In this section we turn to 7 cadmium-doped crystals, whose distance to the site's neighbours, change in volume per atom and maximum gap near the Fermi level were calculated with PBEsol using VASP 6.6.1 and are set out in the table below.

```
crystal,crystal structure,defect,mean distance to neighbours (Å),change in volume (%),max. gap near the Fermi level (eV)
Al2In3As4P,R3m,"Cd-doped, cell of 30 atoms",2.622,0.985,0.40
Cu2ZnSnSe4,I-42m,"Cd-doped, cell of 32 atoms",2.616,2.818,0.24
AlAs,zinc blende,"Cd-doped, cell of 32 atoms",2.592,1.066,1.28
Sc4AlN5,I4/m,"Cd-doped, cell of 30 atoms",2.335,1.073,0.60
AlGa2N3,Immm,"Cd-doped, cell of 30 atoms",2.243,2.878,1.25
AlGa3In2N6,Cm,"Cd-doped, cell of 24 atoms",2.194,0.088,0.93
Al2Ga3N5,Cm,"Cd-doped, cell of 30 atoms",2.172,2.905,2.13
```

The distance to the site's neighbours and the maximum gap near the Fermi level tend to run in opposite directions: where the distance to the site's neighbours is larger, the maximum gap near the Fermi level is mostly smaller. Compare Cd-doped AlAs and Cd-doped AlGa3In2N6. Although the distance to the site's neighbours of Cd-doped AlAs is larger (2.592 Å against 2.194 Å), its maximum gap near the Fermi level (1.28 eV) is larger than the 0.93 eV of Cd-doped AlGa3In2N6.

The 4 crystals that contain nitrogen have a mean distance to the site's neighbours of 2.236 Å, whereas the others average 2.610 Å. Of the crystals listed, Cd-doped Al2In3As4P has the largest distance to the site's neighbours, 2.622 Å, and Cd-doped Al2Ga3N5 the smallest, at 2.172 Å.